The table below gives the maximum gap near the Fermi level, substitution energy and change in volume per atom of 15 point defects in crystals that contain nitrogen. All values come from PBEsol calculations carried out in the unnamed plane-wave code.

\begin{tabular}{lrrrrr}
\hline
crystal & crystal structure & defect & max. gap near the Fermi level (eV) & substitution energy (eV) & change in volume (\%) \\
\hline
CuPN2 & I-42d & Cl-doped, cell of 32 atoms & 0.682 & 4.588 & 5.4 \\
BN & wurtzite & Se-doped, cell of 48 atoms & 1.581 & 13.871 & 5.3 \\
CuBC4N4 & P-43m & Ag-doped, cell of 40 atoms & 3.289 & 1.048 & 4.2 \\
Sc5InN6 & C2/m & S-doped, cell of 24 atoms & 0.573 & 1.176 & 4.1 \\
SiGe5N8 & Cc & S-doped, cell of 28 atoms & 2.299 & 2.365 & 3.4 \\
Y2ScGaN4 & R3m & Pb-doped, cell of 32 atoms & 0.510 & 2.609 & 2.3 \\
TaNO & P2\_1/c & Zr-doped, cell of 24 atoms & 1.918 & 0.444 & 1.4 \\
Ge2SnN4 & Imma & C-doped, cell of 28 atoms & 0.294 & 2.939 & 0.9 \\
Si3N4 & I-43d & Al-doped, cell of 56 atoms & 3.901 & 1.250 & 0.7 \\
ScInN2 & Pmn2\_1 & O-doped, cell of 32 atoms & 1.377 & -2.466 & 0.7 \\
InAlN2 & Cm & O-doped, cell of 36 atoms & 0.891 & -1.726 & 0.6 \\
YScIn2N4 & R-3m & Hf-doped, cell of 32 atoms & 1.820 & 1.044 & 0.3 \\
AlGa3In2N6 & P3m1 & Zn-doped, cell of 48 atoms & 0.599 & 0.553 & -1.4 \\
Ca2NCl & R-3m & O-doped, cell of 28 atoms & 2.175 & -2.599 & -1.5 \\
Mg2InSbN4 & Pmn2\_1 & As-doped, cell of 32 atoms & 1.234 & -0.569 & -2.1 \\
\hline
\end{tabular}

On the whole, the substitution energy grows with the change in volume per atom, although the trend admits exceptions. Ag-doped CuBC4N4 and C-doped Ge2SnN4 depart from the trend. With a change in volume per atom of 4.2 %, Ag-doped CuBC4N4 exceeds C-doped Ge2SnN4 (0.9 %), yet the substitution energy of Ag-doped CuBC4N4, 1.048 eV, is lower than that of C-doped Ge2SnN4, 2.939 eV. Each defect is neutral, and its energy counts atoms as exchanged with the pure elements.